The minimum optical phonon frequency and volume per atom of crystals that contain silicon

The table below gives the minimum optical phonon frequency and volume per atom of 12 crystals that contain silicon, calculated with SevenNet-l3i5 in SevenNet. Unlike the other values, the mean atomic mass is fixed by the formula and was not calculated.

```
crystal      structure  mean atomic mass (u)  min. optical phonon at Γ (cm⁻¹)  volume per atom (Å³)
TaAlSi2O8        I-4m2                    33                              -93                 9.998
Mn2FeSi        Heusler                    48                              177                10.979
Mn2SiGe           P2_1                    53                              103                12.445
WMo3Si8           C2/m                    58                               90                13.628
Sr2HfSi2O8        P4bm                    41                              -50                14.684
Ni3PtSiPb         P3m1                   101                               15                14.696
Pd4Pt2Si2Ge       Amm2                   105                               48                15.033
RuSi2         fluorite                    52                              116                15.337
Pt4Si3Ge        Pmn2_1                   117                              -40                15.835
CdCu2SiS4       Pmn2_1                    49                               49                19.544
HfSiO4              C2                    45                               16                20.466
Ba3EuSi8          Cmmm                    66                              -55                24.540
```

- The minimum optical phonon frequency ranges from -93 cm⁻¹ for TaAlSi2O8 to 177 cm⁻¹ for Mn2FeSi.
- There is no evident connection here between volume per atom and minimum optical phonon frequency.
- For the 3 crystals that contain oxygen, the minimum optical phonon frequency averages -42 cm⁻¹. The remaining entries average 56 cm⁻¹.

By convention, the phonon frequencies tabulated here are given as negative where they are imaginary. A structure with such a frequency is not stable in this form. The calculations do not indicate whether all the crystals can be prepared, and some have so far existed only on paper.